**Point defects in crystals that contain tin: maximum gap near the Fermi level and defect formation energy**

Using SIESTA 5.4.2 and PBEsol, the maximum gap near the Fermi level and defect formation energy were calculated for 13 point defects in crystals that contain tin, as listed in the table below.

| crystal | crystal structure | defect | max. gap near the Fermi level (eV) | defect formation energy (eV) |
|---|---|---|---|---|
| SiGeSn2O8 | P2/m | Si-on-Ge antisite, cell of 48 atoms | 1.24 | -3.085 |
| SnPb4Te3S2 | R-3m | S-on-Te antisite (site 1 of 2), cell of 30 atoms | 0.34 | -0.509 |
| Si3SnO8 | C2 | Sn interstitial, cell of 25 atoms | 2.89 | -0.241 |
| SiGe2SnO8 | C2 | Sn interstitial, cell of 25 atoms | 1.79 | 0.075 |
| SnPbO3 | R3c | Sn-on-Pb antisite, cell of 30 atoms | 0.86 | 0.271 |
| SnS2 | – | S vacancy, sheet, cell of 35 atoms | 0.59 | 1.182 |
| SrMoSnO6 | P312 | Sn interstitial, cell of 28 atoms | 1.26 | 1.666 |
| SiSn3O8 | R-3 | O vacancy (next to 3 Sn), cell of 23 atoms | 1.08 | 2.956 |
| SnSiO4 | Cmmm | O vacancy (next to 1 Si and 2 Sn), +1.5% biaxial strain in the (001) plane, cell of 23 atoms | 2.10 | 3.252 |
| W2SnSe2S4 | – | W vacancy (next to 3 S and 3 Se), sheet, cell of 26 atoms | 0.36 | 4.487 |
| Hf2SnS6 | – | Hf vacancy, sheet, cell of 26 atoms | 1.14 | 7.222 |
| Mg2GeSnN4 | Pc | Sn vacancy, cell of 31 atoms | 1.06 | 8.074 |
| GeSnO4 | Pmn2_1 | Sn vacancy, cell of 23 atoms | 0.79 | 10.684 |

Of all the crystals listed, the Sn interstitial in Si3SnO8 comes out with the largest maximum gap near the Fermi level (2.89 eV), while the S-on-Te antisite in SnPb4Te3S2 has the smallest (0.34 eV). The maximum gap near the Fermi level and the defect formation energy vary largely independently of each other across the table. Splitting the table helps here: 5 crystals contain silicon, with a mean maximum gap near the Fermi level of 1.82 eV, against 0.80 eV for the others. Defect energies are given for neutral defects, with atoms exchanged with the pure elements.